## Results for crystals of three elements: electron–phonon coupling constant and formation energy

This memo collects calculated electron–phonon coupling constant and formation energy for 13 crystals of three elements. The calculations were run with PBEsol in the unnamed code.

| crystal | electron–phonon coupling λ | formation energy (eV/atom) |
|---|---|---|
| ZrHf3N4 (I4/mmm) | 0.70 | −1.8922 |
| Ti3InN2 (P6_3/mmc) | 0.54 | −1.4489 |
| YNi2P2 (I4/mmm) | 0.25 | −1.1281 |
| TiMo2N (P4/nmm) | 0.66 | −0.8723 |
| ZrTiC2 (I4_1/amd) | 0.22 | −0.8478 |
| Ti3WC4 (I4/mmm) | 0.50 | −0.7789 |
| TiNbSi4 (Amm2) | 0.45 | −0.5878 |
| TiSiGe (F222) | 0.29 | −0.5759 |
| NbW2Si6 (C222) | 0.26 | −0.4835 |
| Li2PdH2 (I4/mmm) | 0.16 | −0.4556 |
| Ti2GaCu (P4/mmm) | 0.37 | −0.3186 |
| VMoC2 (P-3m1) | 0.83 | −0.1428 |
| TiNbCu (P4/nmm) | 0.59 | −0.0912 |

The electron–phonon coupling constant does not follow the formation energy in any clear way across this set. Of the crystals in the table, 3 contain nitrogen. Their mean formation energy is −1.4045 eV/atom, while the remaining crystals average −0.5410 eV/atom.